Minimum direct gaps of crystals with the rock-salt structure

We calculated the minimum direct gaps of 17 crystals with the rock-salt structure with r2SCAN. The calculations used VASP 6.6.1. The table gives the results. Before these calculations, all structures had been relaxed with PBEsol. The mean atomic mass comes from the chemical formula, not from the calculations.

| crystal | minimum direct gap (eV) | mean atomic mass (u) |
|---|---|---|
| MgO | 5.6 | 20 |
| AlN | 6.5 | 20 |
| NaF | 7.2 | 21 |
| CaO | 4.6 | 28 |
| MgS | 4.7 | 28 |
| KF | 7.0 | 29 |
| KCl | 5.9 | 37 |
| ZnO | 3.0 | 41 |
| NaBr | 5.1 | 51 |
| SrO | 3.8 | 52 |
| CaSe | 3.4 | 60 |
| SrS | 3.3 | 60 |
| InN | 1.3 | 64 |
| CdS | 2.6 | 72 |
| CaTe | 3.0 | 84 |
| SrTe | 2.8 | 108 |
| BaTe | 2.2 | 132 |

Crystals with a larger minimum direct gap tend to have a lower mean atomic mass. KF and MgO go against this trend. The minimum direct gap of KF is larger (7.0 eV against 5.6 eV). Yet its mean atomic mass is higher: 29 u against 20 u. SrTe and InN also break the trend. SrTe has the larger minimum direct gap (2.8 eV vs. 1.3 eV), yet its mean atomic mass is higher than that of InN (108 u vs. 64 u). The 3 crystals that contain tellurium have a mean minimum direct gap of 2.7 eV. The others have a mean of 4.6 eV.